**A table of crystals that contain hafnium with their volume per atom, formation energy and density**

In the table, 11 crystals that contain hafnium appear with their volume per atom, formation energy and density. Each value was calculated with PBEsol in Quantum ESPRESSO 7.5.

| crystal | structure | volume per atom (Å³) | formation energy (eV/atom) | density (g/cm³) |
|---|---|---|---|---|
| ZrHf2Ti3N6 | Cm | 10.54 | -1.92 | 8.874 |
| HfNb5C3N3 | Cm | 10.97 | -1.03 | 9.099 |
| Hf2TiWC4 | C2/m | 11.05 | -0.77 | 11.960 |
| HfTa2C3 | P-3m1 | 11.33 | -0.83 | 14.086 |
| HfTaO4 | P2_1/c | 11.98 | -3.06 | 9.783 |
| HfTiO4 | C2/m | 12.70 | -3.35 | 6.327 |
| MgHfCu2O4 | P-3m1 | 12.74 | -1.82 | 6.418 |
| Sc2HfO5 | Cmc2_1 | 13.22 | -3.64 | 5.472 |
| KLaHf2O6 | Pmm2 | 13.75 | -3.38 | 7.617 |
| HfGeSn4N8 | Pm | 15.80 | -0.13 | 6.292 |
| Zr2HfTiS4O4 | C2 | 17.44 | -2.22 | 4.768 |

The largest volume per atom in the table belonged to Zr2HfTiS4O4, at 17.44 Å³, while ZrHf2Ti3N6 had the smallest volume per atom, at 10.54 Å³. As a rule, though not without exceptions, the crystals with the larger volume per atom were those with the lower density. For HfTa2C3 compared with ZrHf2Ti3N6, the tendency was reversed. The volume per atom was 11.33 Å³ against 10.54 Å³, while the density was 14.086 g/cm³ against 8.874 g/cm³, so HfTa2C3 had the larger volume per atom and still the higher density. Despite having the larger volume per atom, HfTa2C3 was the denser crystal. Its atoms averaged 96 u, while those of ZrHf2Ti3N6 averaged 56 u. Density is the mean atomic mass divided by the volume per atom, and here the mass ratio exceeded the volume ratio. We split the table into the 3 crystals that contain carbon and the others. The mean volume per atom was 11.12 Å³ for the first group and 13.52 Å³ for the second.